Calculated volume per atom and density of crystals that contain zirconium

The following table collects volume per atom and density for 10 crystals that contain zirconium. These are calculated values, obtained with vdW-DF-cx using VASP.

```
crystal	structure	volume per atom (Å³)	density (g/cm³)
ZrAl3	Cu3Au type	17.034	4.196
ZrGeO3	cubic perovskite	13.795	5.100
ZrHfO4	I-4m2	14.080	6.559
ZrSeS	P3m1	23.323	4.800
ZrHg3	Cu3Au type	21.011	13.692
ZrHfO4	P-4m2	11.022	8.380
Zr2WSi2	P4/mbm	16.801	8.351
ZrN	rock salt	11.893	7.346
Zr2TaSi2	P4/mbm	17.369	8.022
ZrNCl	R-3m	17.343	4.490
```

Of all the crystals listed, ZrHg3 has the highest density, at 13.692 g/cm³. The lowest density belongs to ZrAl3, at 4.196 g/cm³. Knowing the density of a crystal here tells us little about its volume per atom. The density of a crystal follows directly from two quantities: the mean atomic mass, in u, and the volume per atom, in Å³. Their ratio, multiplied by 1.6605, is the density in g/cm³. A similar density does not mean a similar volume per atom. ZrHfO4 (P-4m2) (8.380 g/cm³) and Zr2WSi2 (8.351 g/cm³) show this, with volumes per atom of 11.022 Å³ and 16.801 Å³.